The table below lists the volume per atom and density of states near the Fermi level of 15 crystals of four elements, all calculated with PBEsol in Quantum ESPRESSO 7.5.

| crystal | volume per atom (Å³) | DOS within 0.2 eV of the Fermi level (states/eV per atom) |
|---|---|---|
| ZrHfAlPt (F-43m) | 17.5 | 1.52 |
| YTaZnRe (F-43m) | 17.7 | 0.72 |
| ZnCu2SnO4 (P-3m1) | 13.0 | 0.59 |
| YNi2B2C (I4/mmm) | 10.5 | 0.48 |
| Ti2TaNbN4 (R3m) | 9.9 | 0.43 |
| HfNbMo2N4 (P2/m) | 10.4 | 0.41 |
| Co3NiSi3Ge (R3) | 11.0 | 0.39 |
| Ni3RuSi3Ge (R3) | 11.8 | 0.36 |
| NbSiGeO6 (P2) | 17.2 | 0.25 |
| BaCaNb2O6 (Fm-3m) | 13.1 | 0.25 |
| Hf2Ti2NbC5 (Imm2) | 11.1 | 0.22 |
| Zn2AgH3O (P4/mmm) | 11.0 | 0.11 |
| WMoSi3Ge (Amm2) | 13.7 | 0.11 |
| InSb3Se2O4 (Amm2) | 16.6 | 0.08 |
| Li2NbBiO6 (P4/m) | 12.1 | 0.05 |

Of all entries, YTaZnRe has the largest volume per atom at 17.7 Å³, and Ti2TaNbN4 has the smallest volume per atom at 9.9 Å³. For these crystals, density of states near the Fermi level and volume per atom do not follow each other in any clear way. A mean volume per atom of 11.1 Å³ applies to the 3 crystals that contain nickel, against 13.6 Å³ for all other entries.